Table of formation energy, density and mean nearest-neighbour distance for crystals of three elements

12 crystals of three elements listed. Their formation energy, density and mean nearest-neighbour distance were calculated with SevenNet-0, run in SevenNet. Mean atomic mass here is a formula value, not an output of the runs.

```json
[
  {"crystal": "InNiAu", "structure": "P3m1", "formation energy (eV/atom)": -0.07, "density (g/cm³)": 12.263, "mean nearest-neighbour distance (Å)": 2.672, "mean atomic mass (u)": 123.49},
  {"crystal": "Ga5Co2Ru3", "structure": "R-3m", "formation energy (eV/atom)": -0.33, "density (g/cm³)": 9.623, "mean nearest-neighbour distance (Å)": 2.518, "mean atomic mass (u)": 76.97},
  {"crystal": "Zr4CN3", "structure": "R-3m", "formation energy (eV/atom)": -1.52, "density (g/cm³)": 6.957, "mean nearest-neighbour distance (Å)": 2.307, "mean atomic mass (u)": 52.37},
  {"crystal": "Cd2SnO4", "structure": "Imma", "formation energy (eV/atom)": -1.36, "density (g/cm³)": 6.585, "mean nearest-neighbour distance (Å)": 2.146, "mean atomic mass (u)": 58.22},
  {"crystal": "Ga2SbP", "structure": "P4/mmm", "formation energy (eV/atom)": 0.05, "density (g/cm³)": 5.909, "mean nearest-neighbour distance (Å)": 2.732, "mean atomic mass (u)": 73.05},
  {"crystal": "In5As2P3", "structure": "I-4m2", "formation energy (eV/atom)": -0.22, "density (g/cm³)": 4.935, "mean nearest-neighbour distance (Å)": 2.598, "mean atomic mass (u)": 81.69},
  {"crystal": "Ga3As2P", "structure": "Cc", "formation energy (eV/atom)": -0.38, "density (g/cm³)": 4.758, "mean nearest-neighbour distance (Å)": 2.422, "mean atomic mass (u)": 65.00},
  {"crystal": "Ga3AsP2", "structure": "P3m1", "formation energy (eV/atom)": -0.40, "density (g/cm³)": 4.412, "mean nearest-neighbour distance (Å)": 2.389, "mean atomic mass (u)": 57.67},
  {"crystal": "CdZnS2", "structure": "Pm", "formation energy (eV/atom)": -0.70, "density (g/cm³)": 4.344, "mean nearest-neighbour distance (Å)": 2.419, "mean atomic mass (u)": 60.48},
  {"crystal": "MgSiN2", "structure": "Pna2_1", "formation energy (eV/atom)": -1.22, "density (g/cm³)": 3.077, "mean nearest-neighbour distance (Å)": 1.836, "mean atomic mass (u)": 20.10},
  {"crystal": "Si2GeP4", "structure": "P2_1/m", "formation energy (eV/atom)": 0.04, "density (g/cm³)": 2.671, "mean nearest-neighbour distance (Å)": 2.257, "mean atomic mass (u)": 36.10},
  {"crystal": "Si3CO8", "structure": "P3m1", "formation energy (eV/atom)": -2.24, "density (g/cm³)": 2.014, "mean nearest-neighbour distance (Å)": 1.509, "mean atomic mass (u)": 18.69}
]
```

For formation energy, Ga2SbP is at the top with 0.05 eV/atom and Si3CO8 at the bottom with -2.24 eV/atom. Sorting by formation energy roughly sorts by mean nearest-neighbour distance too. A higher formation energy mostly goes with a larger mean nearest-neighbour distance. Si2GeP4 and Ga3As2P go against this. Formation energy: 0.04 eV/atom for Si2GeP4, -0.38 eV/atom for Ga3As2P. Mean nearest-neighbour distance: 2.257 Å for Si2GeP4, 2.422 Å for Ga3As2P. So Si2GeP4 has the higher formation energy but the smaller mean nearest-neighbour distance. Same for MgSiN2 and Zr4CN3. MgSiN2 has the higher formation energy, -1.22 eV/atom against -1.52 eV/atom. Its mean nearest-neighbour distance of 1.836 Å is still smaller than the 2.307 Å of Zr4CN3. 5 crystals contain phosphorus. Their mean formation energy is -0.18 eV/atom. The others average -1.06 eV/atom.